**Results for films with (100) faces: minimum direct gap and ionisation energy**

We calculated minimum direct gap and ionisation energy for 13 films with (100) faces with PBE+D3(BJ). CP2K was used for all runs. The results are listed below. Before these calculations, all structures had been relaxed with PBEsol.

\begin{tabular}{lrrrr}
\hline
crystal & crystal structure & film & minimum direct gap (eV) & ionisation energy (eV) \\
\hline
GaCu2BS4(100) & I-4 & 5.1 Å & 1.3 & 5.6 \\
LaTeF(100) & P4/nmm & 8.5 Å & 1.6 & 5.0 \\
AlGa4AsP4(100) & Imm2 & 3.9 Å & 1.8 & 5.6 \\
SiGeO4(100) & Pmn2\_1 & 8.3 Å & 1.1 & 6.9 \\
GaAlN2(100) & Pmn2\_1 & 6.3 Å & 2.4 & 5.9 \\
Al2O3(100) & C2/m & 22.9 Å & 4.7 & 7.0 \\
LiGaS2(100) & Pna2\_1 & 6.5 Å & 2.5 & 6.0 \\
KLaC2O6(100) & Pmn2\_1 & 5.1 Å & 3.5 & 5.8 \\
SnSiO4(100) & I-4 & 7.9 Å & 3.2 & 8.5 \\
CuSbS2(100) & Pnma & 12.0 Å & 0.4 & 5.0 \\
Ga3In2As4P(100) & I-4m2 & 6.1 Å & 0.8 & 4.9 \\
Mg2Sn3O8(100) & C2/m & 9.9 Å & 2.7 & 6.6 \\
KAgTe(100) & P4/nmm & 14.2 Å & 0.7 & 3.2 \\
\hline
\end{tabular}

Al2O3(100) has the largest minimum direct gap in the table, at 4.7 eV. CuSbS2(100) has the smallest, at 0.4 eV. In most cases, the crystal with the larger minimum direct gap also has the higher ionisation energy. Compare KLaC2O6(100) with SiGeO4(100). The minimum direct gap is 3.5 eV for KLaC2O6(100) and 1.1 eV for SiGeO4(100). The ionisation energy is 5.8 eV for KLaC2O6(100) and 6.9 eV for SiGeO4(100), so KLaC2O6(100) has the lower ionisation energy despite its larger minimum direct gap. Of the crystals listed, 5 contain oxygen. Their mean minimum direct gap is 3.0 eV, against 1.4 eV for the others.